Listed here are 10 crystals that contain strontium together with their density, formation energy and volume per atom, which were obtained from PBEsol calculations in the unnamed code. Unlike the other columns, the mean atomic mass comes from the formula alone, not from the calculations. From calculations of this kind alone, it is not clear that all of these crystals can be made, and some exist only on paper.

```
crystal     structure  density (g/cm³)  formation energy (eV/atom)  mean atomic mass (u)  volume per atom (Å³)
SrAl4          I4/mmm             2.98                      −0.222                    39                 21.76
SrZrSi2          Amm2             4.46                      −0.490                    59                 21.89
Sr3Rh2S7       I4/mmm             4.65                      −1.128                    58                 20.63
SrCaLiPt           Cm             4.70                      −0.452                    82                 29.15
SrCuP        P6_3/mmc             5.03                      −0.858                    61                 20.06
SrSnSb             R3             5.27                      −0.464                   109                 34.46
SrSnO3       P6_3/mmc             5.67                      −1.997                    51                 14.91
BaSrHfTiO6     P4/nmm             6.89                      −3.301                    55                 13.18
BaSrOsO4         I4mm             8.02                      −2.114                    68                 14.17
SrVPb2         I4/mmm             8.21                       0.083                   138                 27.94
```

Crystals with a higher formation energy tend to have a larger volume per atom as well. An exception is SrAl4: its formation energy (−0.222 eV/atom) is higher than that of SrSnSb (−0.464 eV/atom), yet its volume per atom, 21.76 Å³, is smaller than that of SrSnSb (34.46 Å³). Averaged over the 3 entries that contain oxygen, the formation energy is −2.471 eV/atom, whereas the remaining crystals average −0.504 eV/atom.